Calculated density of states near the Fermi level and lattice parameter b of 8 crystals of space group Pnma are given below. Method: PBEsol. Program: Quantum ESPRESSO 7.5. The mean atomic mass is not a calculated result. It follows from the formula.

| crystal | DOS within 0.2 eV of the Fermi level (states/eV per atom) | b (Å) | mean atomic mass (u) |
|---|---|---|---|
| TiSi | 0.295 | 3.6215 | 38.0 |
| ZrSi | 0.258 | 3.7711 | 59.7 |
| TiSe | 0.544 | 3.4086 | 63.4 |
| RuAs | 0.654 | 3.3117 | 88.0 |
| HfSi | 0.215 | 3.7598 | 103.3 |
| AlPt | 0.299 | 4.1113 | 111.0 |
| IrGe | 0.559 | 3.5660 | 132.4 |
| GaAu | 0.224 | 3.6297 | 133.3 |

As a tendency, lattice parameter b is smaller in crystals whose density of states near the Fermi level is higher. Compare AlPt and GaAu: density of states near the Fermi level 0.299 states/eV per atom against 0.224 states/eV per atom, lattice parameter b 4.1113 Å against 3.6297 Å. Here the higher density of states near the Fermi level comes with a lattice parameter b that is larger. The series TiSi 0.295 states/eV per atom, ZrSi 0.258 states/eV per atom, HfSi 0.215 states/eV per atom replaces one element by the next below it in its group. The density of states near the Fermi level falls at each step. The density of states near the Fermi level of RuAs, 0.654 states/eV per atom, is the highest in the table. That of HfSi, 0.215 states/eV per atom, is the lowest. The 3 crystals that contain silicon have a mean density of states near the Fermi level of 0.256 states/eV per atom, the others one of 0.456 states/eV per atom.